### Calculated maximum shift of a host atom and defect formation energy of point defects in crystals that contain germanium

The table below lists the maximum shift of a host atom and defect formation energy of 7 point defects in crystals that contain germanium, all calculated with PET-OMAD-S+D3(BJ) in UPET.

```
crystal     crystal structure                                              defect  max. shift of a host atom (Å)  defect formation energy (eV)
Si4GeC5                   R3m          Si vacancy (site 3 of 4), cell of 39 atoms                           0.23                           8.0
Si3Ge3N8                 R-3m   Ge-on-Si antisite (6-fold site), cell of 28 atoms                           0.07                           2.6
GeSnO4                   Cmmm                 Ge-on-Sn antisite, cell of 24 atoms                           0.13                           0.1
Si3Ge4Sn3                 R3m  Sn-on-Si antisite (next to 4 Sn), cell of 30 atoms                           0.18                           0.1
GeSnSeS3                 C2/m                   Cu interstitial, cell of 25 atoms                           0.13                          -0.3
MgCu2GeTe4                I-4                   Li interstitial, cell of 33 atoms                           0.28                          -1.1
ZrSi3Ge2N8                 Cc   Si-on-Ge antisite (site 1 of 2), cell of 28 atoms                           0.10                          -2.2
```

The maximum shift of a host atom and the defect formation energy do not appear to be related in any obvious way here. Of the crystals in the table, the Li interstitial in MgCu2GeTe4 has the largest maximum shift of a host atom (0.28 Å) and the Ge-on-Si antisite in Si3Ge3N8 has the smallest maximum shift of a host atom (0.07 Å).